Listed here are 17 films with (11-20) faces that contain nitrogen together with their mean nearest-neighbour distance and surface energy, as calculated in UPET 0.3.1 at the PET-OMAD-S level.

```
crystal,crystal structure,film,mean nearest-neighbour distance (Å),surface energy (J/m²)
Nb2CN(11-20),R-3m,7.9 Å,2.118,2.9
MoN(11-20),WC type,8.6 Å,2.096,2.1
NbN(11-20),NiAs type,7.4 Å,2.100,2.5
AlB3N4(11-20),P3m1,5.4 Å,1.467,0.5
Ga2AsN(11-20),P3m1,3.6 Å,1.987,0.2
TaNbN2(11-20),P-6m2,4.5 Å,2.031,2.5
TiNbCN(11-20),R3m,9.3 Å,2.071,3.1
HfVN2(11-20),P-6m2,4.5 Å,1.950,2.3
MgCN2(11-20),P6_3/mmc,8.1 Å,1.449,0.8
TaNbCN(11-20),P3m1,6.0 Å,2.077,3.2
In2AsN(11-20),P3m1,3.9 Å,2.184,0.3
Ti2CN(11-20),R-3m,9.1 Å,2.038,3.5
AlN(11-20),wurtzite,9.4 Å,1.846,2.4
VN(11-20),WC type,5.5 Å,1.936,3.4
CdCN2(11-20),R-3m,12.3 Å,1.494,0.5
BN(11-20),wurtzite,3.8 Å,1.458,2.7
Nb2WCN2(11-20),P3m1,4.4 Å,2.068,3.1
```

The highest surface energy here belongs to Ti2CN(11-20) (3.5 J/m²), and the lowest to Ga2AsN(11-20) (0.2 J/m²). In this table there is no clear relation between the mean nearest-neighbour distance and the surface energy. Averaged over the 6 crystals that contain niobium, the surface energy is 2.9 J/m², compared with 1.7 J/m² for the others.